Calculated volume per atom and density of crystals of space group Immm that contain oxygen

Below are 16 crystals of space group Immm that contain oxygen. For each, the volume per atom and density were calculated. The calculations used HSE06 in the unnamed plane-wave code.

| crystal | volume per atom (Å³) | density (g/cm³) |
|---|---|---|
| Ru3WO8 | 10.63 | 8.01 |
| Hf2SiSnO8 | 11.17 | 7.82 |
| TiSn3O8 | 11.60 | 6.35 |
| Hf3WO8 | 12.30 | 9.53 |
| Ir3SiO8 | 9.82 | 10.32 |
| Ba3SrO8 | 15.95 | 5.44 |
| SiSnPb2O8 | 11.75 | 8.11 |
| Hf3TiO8 | 12.00 | 8.20 |
| Ti3SnO8 | 10.73 | 5.03 |
| SiGe2SnO8 | 9.59 | 6.06 |
| Ti3WO8 | 10.58 | 5.96 |
| Ba2CuO3 | 16.98 | 6.29 |
| Sr2CuO3 | 14.48 | 5.48 |
| Ir3RuO8 | 10.38 | 10.74 |
| Sc2TaN3O | 12.54 | 6.22 |
| Y2TaAs3O | 21.14 | 6.73 |

Ir3RuO8 has the highest density in the table, at 10.74 g/cm³. Ti3SnO8 has the lowest, at 5.03 g/cm³. The density and the volume per atom are not clearly related here. The density depends only on mass and volume per atom. It is the mean atomic mass divided by the volume per atom. In u and Å³, the factor 1.6605 turns this into g/cm³. Compare TiSn3O8 and Ba2CuO3. Their density is close, at 6.35 g/cm³ and 6.29 g/cm³. Their volume per atom is far apart, at 11.60 Å³ and 16.98 Å³.